We calculated maximum atomic spin moment, distance to the site's neighbours and change in volume per atom for 9 point defects in crystals that contain silver. The method was PBE. The program was the unnamed code. The results are listed below.

| crystal | crystal structure | defect | max. spin moment of an atom (μB) | mean distance to neighbours (Å) | change in volume (%) |
|---|---|---|---|---|---|
| AgHF2 | R-3m | S-doped, cell of 32 atoms | 0.14 | 1.746 | 2.46 |
| LaHf2AgO6 | Pmn2_1 | N-doped, cell of 40 atoms | 0.37 | 2.156 | 0.42 |
| Ba2NaCu2AgO4 | P-1 | Pb-doped, cell of 30 atoms | 0.07 | 2.371 | 5.43 |
| Ga4FeAgSe8 | C2 | As-doped, cell of 28 atoms | 3.23 | 2.464 | -0.71 |
| Cs2YAgF6 | Fm-3m | Cd-doped, cell of 40 atoms | 0.25 | 2.546 | 1.44 |
| CaCoAgAs2 | I-4m2 | Pd-doped, cell of 30 atoms | 1.24 | 2.732 | 1.00 |
| NiAgAuPd | Cm | 16.7% Cu | 0.42 | 2.761 | -0.97 |
| CrAgSe2 | R3m | Pb-doped, +1% biaxial strain in the (0001) plane, cell of 28 atoms | 3.02 | 2.986 | 3.07 |
| Mg6InAg | P4/mmm | Mn-doped, cell of 32 atoms | 3.79 | 3.087 | -1.69 |

The distance to the site's neighbours ranges from 1.746 Å for S-doped AgHF2 to 3.087 Å for Mn-doped Mg6InAg. The maximum atomic spin moments mostly follow the distances to the site's neighbours. A crystal with a larger distance to the site's neighbours usually has a larger maximum atomic spin moment. Compare NiAgAuPd with 16.7% Cu with As-doped Ga4FeAgSe8. The distance to the site's neighbours of NiAgAuPd with 16.7% Cu, 2.761 Å, is larger than the 2.464 Å of As-doped Ga4FeAgSe8. The maximum atomic spin moment of NiAgAuPd with 16.7% Cu, 0.42 μB, is smaller than the 3.23 μB of As-doped Ga4FeAgSe8. This goes against the tendency.